This page collects calculated mean nearest-neighbour distance and surface energy for 18 films with (110) faces that contain sulfur. The calculations used PET-OMat-S as implemented in UPET.

| crystal | crystal structure | film | mean nearest-neighbour distance (Å) | surface energy (J/m²) |
|---|---|---|---|---|
| Zn3SO2(110) | Cmc2_1 | 15.5 Å | 2.04 | 0.525 |
| BeS(110) | zinc blende | 12.1 Å | 2.07 | 0.617 |
| NiS2(110) | Pa-3 | 3.9 Å | 2.10 | 0.517 |
| NiS(110) | rock salt | 13.2 Å | 2.29 | 0.587 |
| CuInS2(110) | I-42d | 5.8 Å | 2.30 | 0.401 |
| BaFe2S3(110) | Cmcm | 6.8 Å | 2.35 | 0.197 |
| SnS2(110) | I-42d | 10.1 Å | 2.37 | 0.489 |
| TiSnS4(110) | Imma | 10.2 Å | 2.39 | 0.249 |
| HfPtSe2S2(110) | Imm2 | 10.6 Å | 2.45 | 0.456 |
| ZrTiS2(110) | P4mm | 4.9 Å | 2.47 | 0.446 |
| HgS(110) | zinc blende | 8.4 Å | 2.51 | 0.147 |
| ZrSeS(110) | Imma | 10.7 Å | 2.53 | 0.396 |
| ScS(110) | rock salt | 7.3 Å | 2.55 | 0.965 |
| SnS(110) | Pnma | 3.8 Å | 2.59 | 0.204 |
| SnSeS(110) | I4_1md | 7.9 Å | 2.59 | 0.245 |
| Sc6As2S(110) | C2/m | 7.0 Å | 2.61 | 1.240 |
| Pb2TeS(110) | P4/mmm | 6.3 Å | 2.87 | 0.048 |
| BaS(110) | rock salt | 11.4 Å | 3.12 | 0.656 |

The highest surface energy in the table belongs to Sc6As2S(110) (1.240 J/m²), the lowest to Pb2TeS(110) (0.048 J/m²). No clear trend connects the mean nearest-neighbour distance with the surface energy here. The mean nearest-neighbour distance hardly separates SnS(110) (2.59 Å) from Sc6As2S(110) (2.61 Å). The surface energy does, at 0.204 J/m² against 1.240 J/m².